In CP2K 2026.2, with PBE+D3(BJ), the band gaps were calculated for 13 crystals that contain chlorine, and the table reports the results. The crystal structures had been relaxed with PBE before these calculations. Mean atomic masses in the table follow directly from the formulas and are not results of the calculations.

| crystal | structure | band gap (eV) | mean atomic mass (u) |
|---|---|---|---|
| Rb5H4Cl | I4/mmm | 2.88 | 46.7 |
| Cs2PbCl6 | Fm-3m | 1.54 | 76.2 |
| Ag2BrCl | Fd-3m | 0.68 | 82.8 |
| Cu3TeS3Cl | R3m | 0.70 | 56.2 |
| Ag2BrCl | Imma | 0.59 | 82.8 |
| BaHCl | P4/nmm | 3.80 | 57.9 |
| Rb3BrCl2 | P-6m2 | 4.25 | 67.9 |
| Na4AgCl5 | Immm | 2.65 | 37.7 |
| LiCl | wurtzite | 5.85 | 21.2 |
| CsKSnCl6 | F-43m | 2.47 | 55.9 |
| NaAuCl2 | P3m1 | 0.25 | 72.7 |
| Ba4H3Cl4F | I-42m | 4.07 | 59.4 |
| Ag2BrCl | P4/mmm | 0.54 | 82.8 |

Where the mean atomic mass is higher, the band gap is usually smaller. The tendency does not hold for Rb3BrCl2 and Na4AgCl5. Of the two, Rb3BrCl2 has the higher mean atomic mass (67.9 u against 37.7 u), while its band gap is larger: 4.25 eV against 2.65 eV. At 5.85 eV, the band gap of LiCl is the largest in the set. That of NaAuCl2, 0.25 eV, is the smallest.

Usually, PBE+D3(BJ) gives band gaps that are smaller than those measured.